Data memo: longitudinal speed of sound, transverse speed of sound, mean nearest-neighbour distance and Poisson's ratio of crystals that contain aluminium

For each of 9 crystals that contain aluminium, the longitudinal speed of sound, transverse speed of sound, mean nearest-neighbour distance and Poisson's ratio were calculated with HSE06 using the unnamed plane-wave code and are given in the table below.

```
crystal     structure  longitudinal speed of sound (km/s)  transverse speed of sound (km/s)  mean nearest-neighbour distance (Å)  Poisson's ratio
Al3Ni4Ge        Im-3m                                6.33                              3.28                               2.4836           0.3162
NbAl5Ni4       P4/mmm                                6.75                              3.65                               2.5128           0.2939
AlAg          WC type                                4.65                              2.39                               2.7855           0.3201
TiAlCu2        P4/mmm                                6.15                              3.59                               2.5970           0.2413
Al2Ru            Cmcm                                7.08                              3.97                               2.5534           0.2704
TiAl5Co        P4/mmm                                7.77                              4.57                               2.5071           0.2355
NaZn2AlTe4      I-42m                                3.53                              1.75                               2.6822           0.3375
HfZn3AlGa2       C2/m                                4.66                              2.74                               2.7675           0.2351
Ta2Al3Co         R-3m                                5.94                              3.42                               2.5851           0.2516
```

The mean nearest-neighbour distance and the longitudinal speed of sound tend to move in opposite directions. Where the mean nearest-neighbour distance is larger, the longitudinal speed of sound is mostly lower. Compare Al2Ru and Al3Ni4Ge. The mean nearest-neighbour distance is 2.5534 Å for Al2Ru and 2.4836 Å for Al3Ni4Ge, and the longitudinal speed of sound is 7.08 km/s for Al2Ru and 6.33 km/s for Al3Ni4Ge. The crystal with the larger mean nearest-neighbour distance thus has the higher longitudinal speed of sound, against the tendency. The extremes of mean nearest-neighbour distance are 2.7855 Å for AlAg and 2.4836 Å for Al3Ni4Ge.